### Formation energy, bulk modulus and shear modulus for a set of crystals of space group Cmmm that contain oxygen

For 11 crystals of space group Cmmm that contain oxygen, we collect here the formation energy, bulk modulus and shear modulus as obtained from SevenNet-0 calculations carried out in SevenNet 0.13.0.

| crystal | formation energy (eV/atom) | bulk modulus (GPa) | shear modulus (GPa) |
|---|---|---|---|
| TiSiO4 | −2.81 | 239.58 | 136.3 |
| Nb2IrRuO8 | −1.75 | 209.72 | 59.0 |
| NbSb2O7F | −1.74 | 191.24 | 100.9 |
| TiGe2SnO8 | −1.98 | 190.06 | 102.5 |
| HfSnO4 | −2.63 | 181.63 | 85.1 |
| NbSO | −1.68 | 165.83 | 50.9 |
| SnTeO4 | −1.27 | 154.86 | 58.3 |
| NbBiO4 | −1.98 | 151.89 | 52.7 |
| NbAsO4 | −1.77 | 129.32 | 64.0 |
| Mg3ZnS2O2 | −1.46 | 98.76 | 58.4 |
| NbTeO | −1.26 | 76.34 | 21.0 |

The highest formation energy in the table belongs to NbTeO (−1.26 eV/atom), and the lowest to TiSiO4 (−2.81 eV/atom). A higher shear modulus generally goes along with a lower formation energy in this set. Among the departures from this tendency is NbSb2O7F. Its shear modulus of 100.9 GPa exceeds the 52.7 GPa of NbBiO4, whereas its formation energy (−1.74 eV/atom) is higher than the −1.98 eV/atom found for NbBiO4.